# Density, volume per atom and formation energy of crystals of space group R3m

For 15 crystals of space group R3m, density, volume per atom and formation energy were calculated with PET-OMat-S in UPET, and the table gives the results. The mean atomic mass column follows directly from each formula.

```
crystal       density (g/cm³)  mean atomic mass (u)  volume per atom (Å³)  formation energy (eV/atom)
Y2CdP2Br2                 4.0                 73.14                  30.0                       -1.20
TiVCN                     5.5                 31.21                   9.4                       -1.05
MgSnSeS                   4.6                 63.51                  23.1                       -0.82
KMnSe2                    4.2                 62.99                  24.8                       -0.73
Mg2Pb2TeSe3               4.9                103.44                  35.3                       -0.71
Pb7Se3S4                  7.6                129.68                  28.3                       -0.56
CoNi2Ru2Si10              5.2                 43.95                  14.0                       -0.35
Al2In2As3P                4.4                 67.42                  25.7                       -0.34
Li4NiHg2Sn                7.5                 75.79                  16.8                       -0.32
Ga6InSb7                  5.3                 98.96                  30.9                       -0.13
GdB3C3                    5.4                 32.24                  10.0                       -0.12
Li2Zn                     2.6                 26.42                  16.6                       -0.08
TaVC2                     8.3                 63.98                  12.8                        0.02
Si4GeSn5                  4.6                 77.85                  28.2                        0.20
GeSnPb3                   7.1                162.59                  38.1                        0.23
```

Broadly, volume per atom rises with mean atomic mass. Pb7Se3S4 and Ga6InSb7 go against this tendency. The mean atomic mass of Pb7Se3S4 is 129.68 u and that of Ga6InSb7 is 98.96 u, but the volume per atom of Pb7Se3S4, 28.3 Å³, is smaller than that of Ga6InSb7, 30.9 Å³. The volume per atom is largest for GeSnPb3 and smallest for TiVCN. KMnSe2 and TaVC2 have nearly the same mean atomic mass, 62.99 u and 63.98 u, but clearly different volumes per atom, 24.8 Å³ and 12.8 Å³.